**Computed elastic constant C44 and maximum zone-centre phonon frequency without LO shift of selected crystals that contain magnesium**

Listed below are the elastic constant C44 and maximum zone-centre phonon frequency without LO shift of 18 crystals that contain magnesium. All values were calculated at the PET-MAD-S 1.6 level, with UPET 0.3.1 used throughout.

```
crystal,C44 (GPa),"max. phonon at Γ, no LO shift (cm⁻¹)"
Mg2VBO6 (R3),47.7,1108.12
Mg4As2O9 (P-3c1),79.9,787.86
MgTi11Si8 (P4/m),114.7,444.73
MgPbS2 (R-3m),43.3,266.12
MgZn2Hg3S6 (P3m1),16.9,383.66
Li4MgHg2Ge (R3m),13.5,354.57
Li2MgGe2Sn (R3m),29.6,321.27
SrMgS2 (R-3m),43.1,286.78
MgCuPCl (I-4m2),3.9,405.47
Mg2AgSb (Heusler),7.9,195.27
SrMgSe2 (R-3m),37.3,266.78
Mg2Zn2HgSe5 (I-4m2),28.2,334.47
Mg2AsI (R3m),3.7,358.42
MgO (P4_2/mnm),46.5,616.30
MgTiCu2Te4 (I-4),15.5,266.88
Na2MgZnAs2 (P-4m2),27.2,312.20
MgZrInIr (F-43m),76.8,282.56
Mg2AlPd (F-43m),68.0,324.97
```

For the crystals listed, the maximum zone-centre phonon frequency without LO shift does not follow the elastic constant C44 in any evident way. Of all entries, MgTi11Si8 has the highest elastic constant C44 and Mg2AsI the lowest, with 114.7 GPa and 3.7 GPa respectively.